For 9 crystals of space group R3m, we calculated the formation energy and mean nearest-neighbour distance. The calculations used PBEsol and were carried out in VASP.

```
crystal,formation energy (eV/atom),mean nearest-neighbour distance (Å)
ZrHf2NbO8,-3.2915,2.1622
ScGaO3,-2.5433,2.0251
KVS2,-1.0351,2.5907
TiTaC,-0.6282,2.1174
CdGe3S4,-0.3458,2.5224
AlGa4Sb3As2,-0.1611,2.5338
V6BiSb3,-0.0932,2.6558
BiTe3,0.0316,3.1568
NiCu2Ag3Bi2,0.2031,2.7216
```

In most cases, the crystals with the higher formation energy also show the larger mean nearest-neighbour distance. The tendency does not hold for CdGe3S4 and KVS2. Of the two, CdGe3S4 has the higher formation energy, at -0.3458 eV/atom compared with -1.0351 eV/atom. But its mean nearest-neighbour distance of 2.5224 Å is smaller than the 2.5907 Å of KVS2. The mean nearest-neighbour distance spans a range from 2.0251 Å for ScGaO3 to 3.1568 Å for BiTe3.